**Calculated maximum gap near the Fermi level and outward shift of the neighbours: point defects in crystals that contain sodium**

The table lists maximum gap near the Fermi level and outward shift of the neighbours for 11 point defects in crystals that contain sodium, calculated with r2SCAN in the unnamed plane-wave code.

| crystal | crystal structure | defect | max. gap near the Fermi level (eV) | mean outward shift of neighbours (Å) |
|---|---|---|---|---|
| Na4Mg4Sb3P | Cm | Sb-on-P antisite, cell of 48 atoms | 1.064 | 0.150 |
| NaCrS2 | R-3m | Cr vacancy, cell of 27 atoms | 1.353 | 0.156 |
| Na2PbO2 | P2_12_12_1 | O vacancy (next to 5 Na and 1 Pb), cell of 39 atoms | 1.356 | 0.116 |
| Na2LiRh3O6 | C2/m | Na vacancy, cell of 35 atoms | 1.622 | 0.025 |
| NaLaSeO | R3m | Se vacancy, cell of 27 atoms | 1.632 | -0.209 |
| NaLuSeS | I4_1md | S-on-Se antisite, cell of 32 atoms | 2.354 | -0.045 |
| Na6MgO4 | P6_3mc | Mg vacancy, cell of 43 atoms | 2.382 | 0.132 |
| NaLiTaNbO6 | R3 | Nb-on-Na antisite, cell of 40 atoms | 3.312 | -0.152 |
| NaMgBO3 | C2/c | Mg-on-Na antisite, cell of 36 atoms | 4.286 | -0.093 |
| Na4SeSO8 | F222 | O vacancy (4-fold site), cell of 27 atoms | 4.486 | -0.246 |
| NaMgF3 | Pnma | F vacancy (3-fold site), cell of 39 atoms | 5.696 | -0.001 |

In most cases, the larger the outward shift of the neighbours, the smaller the maximum gap near the Fermi level. The tendency does not hold for the F vacancy in NaMgF3 and the Se vacancy in NaLaSeO. Although the outward shift of the neighbours of the F vacancy in NaMgF3 (-0.001 Å) is larger than that of the Se vacancy in NaLaSeO (-0.209 Å), its maximum gap near the Fermi level (5.696 eV) is larger than that of the Se vacancy in NaLaSeO (1.632 eV). Of the crystals listed, the F vacancy in NaMgF3 has the largest maximum gap near the Fermi level and the Sb-on-P antisite in Na4Mg4Sb3P the smallest.